## Computed effective hole mass, band gap and effective electron mass of crystals that contain phosphorus

Below are 7 crystals that contain phosphorus. Their effective hole mass, band gap and effective electron mass come from calculations with mBJ, run in VASP 6.6.1. Before these calculations, each structure had been relaxed with HSE06. Unlike the other columns, the mean atomic mass was not computed. It is simply read off from the formula.

\begin{tabular}{lrrrrr}
\hline
crystal & structure & mean atomic mass (u) & hole mass (mₑ) & band gap (eV) & electron mass (mₑ) \\
\hline
MgBe3Ge4P8 & C2 & 37 & 0.390 & 1.7 & 0.6 \\
Cd2Sn2AsP3 & C2 & 79 & 0.207 & 1.0 & 0.1 \\
InB4Sb4P & I-4 & 68 & 0.278 & 1.1 & 0.4 \\
Cd2Si2AsP3 & C2 & 56 & 0.351 & 2.0 & 0.4 \\
Mg3BeGe4P8 & C2 & 39 & 0.406 & 1.8 & 0.3 \\
Ga4InSb4P & I-4 & 91 & 0.137 & 0.9 & 0.1 \\
BP & zinc blende & 21 & 0.322 & 2.1 & 0.3 \\
\hline
\end{tabular}

Mg3BeGe4P8 has the largest effective hole mass in the table, 0.406 mₑ. At the other end, Ga4InSb4P has the smallest effective hole mass, 0.137 mₑ. For most crystals here, the mean atomic mass and the effective hole mass change in opposite directions. A higher mean atomic mass usually comes with a smaller effective hole mass. Not every pair fits. Compare Mg3BeGe4P8 (mean atomic mass 39 u, effective hole mass 0.406 mₑ) with BP (mean atomic mass 21 u, effective hole mass 0.322 mₑ). The mean atomic mass is higher for Mg3BeGe4P8, and yet the effective hole mass is larger.